For 10 point defects in crystals that contain yttrium, we collect here the substitution energy, gap between filled and empty levels and change in volume per atom as obtained from r2SCAN calculations carried out in the unnamed code.

```json
[
  {"crystal": "Y3InN4", "crystal structure": "I4/mmm", "defect": "Ga-doped, cell of 32 atoms", "substitution energy (eV)": 0.37, "gap between filled and empty levels (eV)": 1.272, "change in volume (%)": -0.056},
  {"crystal": "LaYCuAuO4", "crystal structure": "P-6m2", "defect": "Ag-doped, cell of 48 atoms", "substitution energy (eV)": 0.62, "gap between filled and empty levels (eV)": 2.709, "change in volume (%)": 0.623},
  {"crystal": "YCuO2", "crystal structure": "R-3m", "defect": "Ag-doped, cell of 28 atoms", "substitution energy (eV)": 0.51, "gap between filled and empty levels (eV)": 2.929, "change in volume (%)": 0.865},
  {"crystal": "Y2C3N6", "crystal structure": "C2/m", "defect": "Al-doped, cell of 33 atoms", "substitution energy (eV)": 1.85, "gap between filled and empty levels (eV)": 1.054, "change in volume (%)": 1.080},
  {"crystal": "YScInN3", "crystal structure": "I4mm", "defect": "C-doped, cell of 30 atoms", "substitution energy (eV)": 3.31, "gap between filled and empty levels (eV)": 0.243, "change in volume (%)": 0.964},
  {"crystal": "Y2ScAlN4", "crystal structure": "R-3m", "defect": "O-doped, cell of 32 atoms", "substitution energy (eV)": -3.02, "gap between filled and empty levels (eV)": 0.000, "change in volume (%)": -0.257},
  {"crystal": "Y2CdS4", "crystal structure": "spinel", "defect": "Tl-doped, cell of 28 atoms", "substitution energy (eV)": 1.36, "gap between filled and empty levels (eV)": 0.000, "change in volume (%)": 1.627},
  {"crystal": "YGaO3", "crystal structure": "Pnma", "defect": "Se-doped, cell of 40 atoms", "substitution energy (eV)": 6.15, "gap between filled and empty levels (eV)": 3.645, "change in volume (%)": 4.584},
  {"crystal": "YN", "crystal structure": "rock salt", "defect": "Sr-doped, cell of 54 atoms", "substitution energy (eV)": 3.76, "gap between filled and empty levels (eV)": 0.000, "change in volume (%)": 0.835},
  {"crystal": "Y2O3", "crystal structure": "C2/m", "defect": "Si-doped, cell of 45 atoms", "substitution energy (eV)": 10.55, "gap between filled and empty levels (eV)": 0.841, "change in volume (%)": 3.024}
]
```

The substitution energy ranges from −3.02 eV for O-doped Y2ScAlN4 to 10.55 eV for Si-doped Y2O3. In most cases, a crystal with a larger change in volume per atom than another also has a higher substitution energy. Not every pair follows this pattern. Although Tl-doped Y2CdS4 has a larger change in volume per atom than Sr-doped YN, 1.627 % versus 0.835 %, its substitution energy of 1.36 eV is lower than that of Sr-doped YN, which is 3.76 eV.